**Calculated Young's modulus, maximum zone-centre phonon frequency without LO shift and transverse speed of sound of crystals of two elements**

The table lists Young's modulus, maximum zone-centre phonon frequency without LO shift and transverse speed of sound for 13 crystals of two elements. All values were calculated with PET-OMat-S in UPET.

```
crystal   structure  Young's modulus (GPa)  max. phonon at Γ, no LO shift (cm⁻¹)  transverse speed of sound (km/s)
Ge3Pb         P-4m2                  60.25                                 231.2                              1.95
AgAu4          R-3m                  31.15                                 147.3                              0.80
Ag3Se2      P-42_1m                  29.38                                 167.0                              1.24
HfAu3          R-3m                  76.42                                 133.0                              1.26
TiMo3          Cmmm                 195.85                                 244.9                              2.88
ZnRh      CsCl type                 180.93                                 216.2                              2.60
Ni4Pt3         C2/m                 208.48                                 248.6                              2.29
TaW7           P2/m                 325.71                                 213.1                              2.59
Fe3Pd         P-6m2                 270.86                                 277.9                              3.37
NbMo3        P4/mmm                 241.34                                 263.1                              3.07
VRu3     Cu3Au type                 314.97                                 177.0                              3.37
Ni2Rh     CdI2 type                 274.90                                 263.5                              3.26
Ni3Pd    Cu3Au type                 210.09                                 264.4                              2.86
```

TaW7 has the highest Young's modulus in the table, at 325.71 GPa. Ag3Se2 has the lowest, at 29.38 GPa. In most cases, the crystal with the higher transverse speed of sound also has the higher Young's modulus. An exception: NbMo3 has a higher transverse speed of sound than TaW7 (3.07 km/s against 2.59 km/s), yet its Young's modulus of 241.34 GPa is lower than the 325.71 GPa of TaW7. ZnRh and TaW7 are close in transverse speed of sound (2.60 km/s, 2.59 km/s) but not in Young's modulus (180.93 GPa, 325.71 GPa).